### Crystals that contain fluorine: electronic permittivity, maximum zone-centre phonon frequency without LO shift and band gap

This table lists the electronic permittivity, maximum zone-centre phonon frequency without LO shift and band gap of 20 crystals that contain fluorine. The values were calculated with LDA in Quantum ESPRESSO.

```
crystal       structure  electronic relative permittivity  max. phonon at Γ, no LO shift (cm⁻¹)  band gap (eV)
LiF            wurtzite                              1.94                                   556          7.876
LiF         zinc blende                              1.94                                   482          7.995
CaHF       half-Heusler                              3.00                                   944          4.415
CdF2           fluorite                              2.93                                   318          2.911
PbF2           fluorite                              3.46                                   261          4.253
BaCaCl2F2          P4mm                              3.23                                   323          4.717
PbClF      half-Heusler                              4.21                                   211          3.605
MgHF       half-Heusler                              3.01                                  1045          4.095
GeF2           fluorite                              3.90                                   270          3.669
H4NF             P6_3mc                              1.85                                  3081          6.024
BaAgTeF          P4/nmm                              6.87                                   256          1.555
LiF           rock salt                              2.11                                   345          9.772
BaLiTeF          P4/nmm                              4.96                                   377          2.481
CaF2           fluorite                              2.36                                   339          7.358
SnF2           fluorite                              3.93                                   236          3.080
RbF           rock salt                              2.23                                   173          5.667
CaClF            P4/nmm                              3.25                                   357          5.329
KHF2             I4/mcm                              2.03                                  1886          7.228
Cs2NaYF6          Fm-3m                              2.44                                   493          7.398
Cs2YAgF6          Fm-3m                              2.66                                   524          3.021
```

The electronic permittivity ranges from 1.85 for H4NF to 6.87 for BaAgTeF. Most crystals with a higher electronic permittivity show a smaller band gap. This does not have to hold for every pair. Comparing PbF2 and CdF2 shows an exception. The electronic permittivity is higher for PbF2 (3.46) than for CdF2 (2.93). The band gap, however, is larger for PbF2 (4.253 eV) than for CdF2 (2.911 eV).

Measured band gaps are usually larger than those from LDA.